**Crystals that contain sulfur: band gap and electronic permittivity**

In this exercise we look at 9 crystals that contain sulfur. For each one, the band gap and electronic permittivity were calculated with PBEsol, using the unnamed code.

| crystal | structure | band gap (eV) | electronic relative permittivity |
|---|---|---|---|
| Hg3PbS4 | P-43m | 0.6 | 8.838 |
| Zn8Se3S5 | P3m1 | 1.4 | 6.552 |
| MgCd2S3 | Cmc2_1 | 1.7 | 5.362 |
| Mg2Cd2SeS3 | Cm | 1.8 | 5.252 |
| Mg2Zn2CdS5 | I-4m2 | 2.0 | 5.273 |
| SrS | rock salt | 2.3 | 4.848 |
| RbLaS2 | R-3m | 2.5 | 4.822 |
| LiMg2InS4 | I-42m | 2.7 | 4.597 |
| Na2Al2SeS3 | C2 | 3.2 | 4.343 |

The band gap ranges from 0.6 eV for Hg3PbS4 up to 3.2 eV for Na2Al2SeS3. Now compare electronic permittivity with band gap. On the whole, the crystals with a higher electronic permittivity are the ones whose band gap is smaller. An exception appears with Mg2Zn2CdS5 and Mg2Cd2SeS3. Although Mg2Zn2CdS5 has the higher electronic permittivity (5.273 against 5.252), its band gap of 2.0 eV is larger than the 1.8 eV of Mg2Cd2SeS3.